Band gap, electron affinity and ionisation energy of films with (100) faces: calculated values

Calculations with PBE in VASP gave the band gap, electron affinity and ionisation energy shown below for 12 films with (100) faces. Structural relaxation was done separately, with PBEsol, prior to these calculations.

```
crystal        crystal structure             film  band gap (eV)  electron affinity (eV)  ionisation energy (eV)
SiO2(100)                 rutile           12.6 Å            4.7                     3.8                   8.560
ZrTiO4(100)               Pmn2_1            3.9 Å            4.2                     3.4                   7.563
Mg3H2Cl4(100)             I4/mmm           14.6 Å            4.0                     3.4                   7.400
MgSiN2(100)               Pna2_1           13.2 Å            2.3                     2.5                   4.777
InHO2(100)                Pmn2_1            8.2 Å            1.6                     4.6                   6.194
BaBiBrO2(100)               I4mm            6.1 Å            1.6                     3.1                   4.671
SiGe5(100)                  Imm2  6.0 Å, H-capped            1.4                     3.2                   4.612
Si3Ge(100)                  Fmm2  7.8 Å, H-capped            1.3                     3.5                   4.808
SiGe(100)                  I-4m2  7.9 Å, H-capped            1.1                     3.4                   4.565
KAgTe(100)                P4/nmm           14.2 Å            0.9                     2.6                   3.512
Ba5P4(100)                  Pnma            8.3 Å            0.6                     1.5                   2.116
BaCu2S2(100)              I4/mmm            7.7 Å            0.5                     3.2                   3.720
```

- The band gap is largest for SiO2(100), at 4.7 eV, and smallest for BaCu2S2(100), at 0.5 eV.
- Crystals with a higher ionisation energy mostly have a larger band gap as well.
- Compare Si3Ge(100) and BaBiBrO2(100). The ionisation energy is 4.808 eV for Si3Ge(100) and 4.671 eV for BaBiBrO2(100), and the band gap is 1.3 eV for Si3Ge(100) and 1.6 eV for BaBiBrO2(100). The crystal with the higher ionisation energy thus has the smaller band gap, against the tendency.